Computed lattice parameter c, mean nearest-neighbour distance and Debye temperature of selected crystals of space group I-42d that contain selenium

This table holds calculated lattice parameter c, mean nearest-neighbour distance and Debye temperature for 10 crystals of space group I-42d that contain selenium. The calculations were done in UPET at the PET-OMAD-S level.

| crystal | c (Å) | mean nearest-neighbour distance (Å) | elastic Debye temperature (K) |
|---|---|---|---|
| InCuSe2 | 11.61 | 2.4492 | 215.3 |
| LiTlSe2 | 12.01 | 2.5581 | 161.4 |
| Mg2TeSe | 12.36 | 2.6327 | 185.0 |
| Be2TeSe | 10.72 | 2.2852 | 368.6 |
| SiSe2 | 9.22 | 2.2919 | 215.3 |
| AlAgSe2 | 11.04 | 2.4552 | 193.1 |
| GaCuSe2 | 11.07 | 2.3945 | 264.9 |
| LiGaSe2 | 10.83 | 2.4400 | 230.7 |
| GaAgSe2 | 11.11 | 2.4700 | 190.2 |
| TlAgSe2 | 12.16 | 2.6191 | 157.3 |

There is a tendency for the Debye temperature to be lower when the mean nearest-neighbour distance is larger. Compare LiGaSe2 with SiSe2. The mean nearest-neighbour distance of LiGaSe2 is larger (2.4400 Å against 2.2919 Å), while its Debye temperature is higher (230.7 K against 215.3 K), contrary to the tendency. The largest mean nearest-neighbour distance in the table belongs to Mg2TeSe, at 2.6327 Å. The smallest belongs to Be2TeSe, at 2.2852 Å. Be2TeSe and SiSe2 have nearly the same mean nearest-neighbour distance (2.2852 Å and 2.2919 Å) but clearly different Debye temperature (368.6 K and 215.3 K).